# A look at the volume per atom and density of crystals of space group P6_3/mmc

For this comparison I took 18 crystals of space group P6_3/mmc and calculated their volume per atom and density with MACE-MPA-0, using MACE.

```
crystal   volume per atom (Å³)  density (g/cm³)
Ca2Si                     26.3            2.275
Sc2Al                     21.2            3.045
LaMg2                     28.1            3.693
MgZn                      18.2            4.102
CrBe2                      8.8            4.427
SrTiO3                    12.7            4.800
La3Al                     30.6            6.015
InNiO3                    11.8            6.244
NaAuTe                    28.0            6.863
Nb2GeC                    14.4            7.790
WP2                       16.3            8.366
NbFe2                     13.3            8.487
InNi3                     13.0            9.259
CuAu2Sn3                  22.3           10.080
MnRu3                     13.4           11.102
Hf3Pt                     19.9           15.206
NbIr3                     15.1           18.400
Re                        15.2           20.357
```

If I sort the table by volume per atom, La3Al comes out on top at 30.6 Å³ and CrBe2 at the bottom at 8.8 Å³. In this table I find no clear connection between the volume per atom and the density. The rule I rely on here is simple. Divide the mean atomic mass, in u, by the volume per atom, in Å³, and multiply by 1.6605 to get the density in g/cm³.